Listed below are 17 films with (11-20) faces together with their electron affinity and minimum direct gap. These quantities were computed at the PBE level, and CP2K 2026.2 was used for all calculations. Prior to these calculations, all structures were relaxed at the PBEsol level.

```
crystal           crystal structure                   film  electron affinity (eV)  minimum direct gap (eV)
GaInSb2(11-20)                 P3m1                  8.9 Å                    3.77                    1.167
Al2CuSiN4(11-20)              P-6m2                  6.3 Å                    4.76                    0.513
Y4SeC2S(11-20)                    –  7 Å, S at the surface                    2.36                    0.934
AlGaPN(11-20)                  P3m1                  3.5 Å                    3.21                    2.506
SiGe2Sn(11-20)                 P3m1        6.2 Å, H-capped                    3.19                    2.097
SnC(11-20)                 wurtzite        3.6 Å, H-capped                    1.28                    4.357
CdPb3Te4(11-20)                R-3m                 11.2 Å                    3.75                    0.601
In3As2N(11-20)                 P3m1                  6.0 Å                    4.46                    0.636
Cd4HgSe4S(11-20)                R3m                  8.6 Å                    4.26                    1.314
PbHCl(11-20)               P6_3/mmc                  3.9 Å                    3.67                    1.236
AlIn3N4(11-20)                 P3m1                  5.1 Å                    4.65                    0.498
MgAlInO4(11-20)                 R3m                  6.6 Å                    4.04                    2.046
In3SbAsP(11-20)                P3m1                  4.4 Å                    3.63                    1.685
WO3(11-20)                   P6/mmm                  8.6 Å                    6.21                    0.779
NaInS2(11-20)                  R-3m                  3.8 Å                    3.29                    2.623
B2PN(11-20)                     R3m                  5.8 Å                    4.21                    1.182
In3AsP2(11-20)                 P3m1                  6.3 Å                    4.58                    0.847
```

The largest minimum direct gap in the table is found for SnC(11-20) (4.357 eV), and the smallest for AlIn3N4(11-20) (0.498 eV). In most cases, the electron affinity is smaller where the minimum direct gap is larger. This tendency does not hold for MgAlInO4(11-20) and Y4SeC2S(11-20). Although MgAlInO4(11-20) has the larger minimum direct gap of the two (2.046 eV against 0.934 eV), its electron affinity, 4.04 eV, is larger than that of Y4SeC2S(11-20), 2.36 eV.